# Computed distance to the site's neighbours, maximum atomic spin moment and density of states near the Fermi level for point defects in crystals that contain carbon

All values in the table were calculated with PBE in VASP and give the distance to the site's neighbours, maximum atomic spin moment and density of states near the Fermi level of 13 point defects in crystals that contain carbon.

| crystal | crystal structure | defect | mean distance to neighbours (Å) | max. spin moment of an atom (μB) | DOS within 0.4 eV of the Fermi level (states/eV per atom) |
|---|---|---|---|---|---|
| CrC | rock salt | Nb-doped, cell of 32 atoms | 2.141 | 1.530 | 0.807 |
| Mn6Ga2CN | P4/mmm | 8.33% Cu | 1.968 | 1.844 | 0.743 |
| Ta3AlC2 | P6_3/mmc | 25% Fe | 2.878 | 1.665 | 0.316 |
| LiBC5 | Amm2 | 16.7% Ni | 2.393 | 0.558 | 0.076 |
| VSiC2 | P3m1 | 25% P | 2.326 | 0.459 | 0.610 |
| Ta2NbC3 | Immm | 10% Mn | 2.191 | 2.680 | 0.368 |
| YNi2B2C | I4/mmm | 25% Mn | 2.080 | 1.612 | 0.435 |
| Si3C | P-4m2 | Co-doped, cell of 32 atoms | 2.034 | 0.641 | 0.239 |
| TiWCN | P3m1 | 11.1% Zr | 2.272 | 0.583 | 0.322 |
| Ta2Nb4C3 | P-3m1 | 12.5% Mn | 2.089 | 2.061 | 0.457 |
| Cr2AlC | P6_3/mmc | 25% Ni | 1.997 | 1.129 | 0.637 |
| Ti3Cr3Al2C4 | P3m1 | 11.1% Nb | 2.205 | 1.501 | 0.629 |
| CrMoCN | P3m1 | Bi-doped, cell of 36 atoms | 2.425 | 1.783 | 0.487 |

In the table, the largest maximum atomic spin moment belongs to Ta2NbC3 with 10% Mn (2.680 μB) and the smallest maximum atomic spin moment to VSiC2 with 25% P (0.459 μB). No clear relation between density of states near the Fermi level and maximum atomic spin moment appears in these data. For Ta3AlC2 with 25% Fe and TiWCN with 11.1% Zr, the density of states near the Fermi level is almost the same (0.316 states/eV per atom, 0.322 states/eV per atom), while the maximum atomic spin moment differs clearly (1.665 μB, 0.583 μB). Crystals that contain tantalum (3 in the table) average 2.135 μB in maximum atomic spin moment, the others 1.164 μB.